Calculated band gaps for 8 crystals of space group Pm that contain tin follow. Method: PBE, program: SIESTA 5.4.2. Structures were relaxed beforehand with PBEsol. Atomic masses were taken from the formulas. They are not calculation output.

```
crystal,band gap (eV),mean atomic mass (u)
Si3GeSn2N8,2.1,36
SiGeSn2O8,1.3,39
SiGeSnN4,1.6,39
Ge3Sn3N8,0.8,49
Si7Ge8Sn,0.3,56
BaSn2PbO6,0.8,68
CoNi3Cu2Sn2,0.0,75
NiCu2Ag3Sn2,0.0,93
```

The 3 crystals that contain nitrogen have a mean band gap of 1.5 eV. The others average 0.5 eV. The table shows band gap falling as mean atomic mass rises. Crystals with a higher mean atomic mass mostly have a smaller band gap. BaSn2PbO6 and Si7Ge8Sn break the pattern. Mean atomic mass: 68 u for BaSn2PbO6, 56 u for Si7Ge8Sn. Band gap: 0.8 eV for BaSn2PbO6, 0.3 eV for Si7Ge8Sn, so the band gap of BaSn2PbO6 is larger.

PBE tends to give band gaps below the measured values.